### Table of density, band gap and mean nearest-neighbour distance for crystals that contain bismuth

Calculations with MS2 in GPAW 26.7.0 gave the density, band gap and mean nearest-neighbour distance of 13 crystals that contain bismuth. The table shows the results. The mean atomic mass is not a calculated result. It follows from the formula.

| crystal | structure | mean atomic mass (u) | density (g/cm³) | band gap (eV) | mean nearest-neighbour distance (Å) |
|---|---|---|---|---|---|
| Li2ScBiS4 | C2/m | 50 | 4.20 | 1.841 | 2.6324 |
| Li3Bi | P6_3/mmc | 57 | 4.61 | 0.382 | 2.7434 |
| LiBiO2 | I4_1/amd | 62 | 7.79 | 0.280 | 2.3512 |
| CuBiNF | P3m1 | 76 | 7.68 | 0.465 | 2.0340 |
| NaBeBi | P6_3/mmc | 80 | 5.47 | 0.973 | 2.7668 |
| CsK2Bi | Heusler | 105 | 4.09 | 0.700 | 3.8117 |
| BaLiBi | P-6m2 | 118 | 5.88 | 0.499 | 3.1166 |
| YBi | CsCl type | 149 | 8.67 | 0.000 | 3.3337 |
| YBi | rock salt | 149 | 8.03 | 0.000 | 3.1350 |
| InBi | zinc blende | 162 | 7.16 | 0.000 | 2.9000 |
| InBi | P4/nmm | 162 | 9.25 | 0.000 | 3.0972 |
| Ag2AuBi2 | Cmce | 166 | 12.23 | 0.000 | 2.8751 |
| LuBi | rock salt | 192 | 11.12 | 0.000 | 3.0608 |

Crystals with a larger band gap mostly have a lower density. An exception is LiBiO2. Its band gap of 0.280 eV is larger than the 0.000 eV of InBi (zinc blende). Its density of 7.79 g/cm³ is higher than the 7.16 g/cm³ of InBi (zinc blende). BaLiBi and Li3Bi also break the trend. BaLiBi has the larger band gap, 0.499 eV compared with 0.382 eV. But its density, 5.88 g/cm³, is higher than the 4.61 g/cm³ of Li3Bi. A mean band gap of 0.750 eV holds for the 4 crystals that contain lithium. The other crystals have a mean band gap of 0.238 eV.